The following 19 films with (001) faces were calculated with SCAN. The program was VASP 6.6.1. The table shows their ionisation energy and electron affinity. A prior relaxation with PBEsol provided the crystal structures.

| crystal | crystal structure | film | ionisation energy (eV) | electron affinity (eV) |
|---|---|---|---|---|
| LuVO4(001) | I4_1/a | 11.0 Å | 7.76 | 4.910 |
| PtP2(001) | Pa-3 | 11.4 Å | 5.60 | 5.242 |
| KF(001) | rock salt | 21.2 Å | 6.40 | 0.322 |
| Na2SO4(001) | Fddd | 15.4 Å | 7.40 | 1.831 |
| MgO(001) | rock salt | 8.4 Å | 5.50 | 1.326 |
| ZrO2(001) | I4_1/amd | 5.3 Å | 6.16 | 2.044 |
| SnTe(001) | rock salt | 15.7 Å | 4.04 | 3.843 |
| TaAlO4(001) | – | 10 Å, O at the surface | 7.13 | 3.726 |
| Ti3SeO5(001) | – | 14 Å, Se at the surface | 6.96 | 5.062 |
| MgTa2O6(001) | P4_2/mnm | 18.4 Å | 7.80 | 4.751 |
| KI(001) | rock salt | 14.0 Å | 5.97 | 1.274 |
| NaF(001) | rock salt | 13.9 Å | 7.23 | 0.642 |
| LiBr(001) | rock salt | 13.5 Å | 6.91 | 1.087 |
| LaY2N3(001) | – | 15 Å, La at the surface | 2.01 | 1.485 |
| TiO2(001) | Pnma | 4.5 Å | 6.69 | 4.157 |
| Al2O3(001) | C2/m | 10.9 Å | 6.92 | 3.500 |
| Zn2Te3O8(001) | C2/c | 17.3 Å | 6.13 | 2.478 |
| YN(001) | – | 15 Å, Y at the surface | 3.36 | 2.837 |
| SnO2(001) | rutile | 4.8 Å | 6.58 | 5.725 |

Here the ionisation energy does not follow the electron affinity in any clear way. Among these crystals, the ionisation energy of MgTa2O6(001) is highest, namely 7.80 eV. That of LaY2N3(001) is lowest, namely 2.01 eV. On average, the ionisation energy is 6.82 eV for the 11 crystals that contain oxygen, and 5.19 eV for the rest.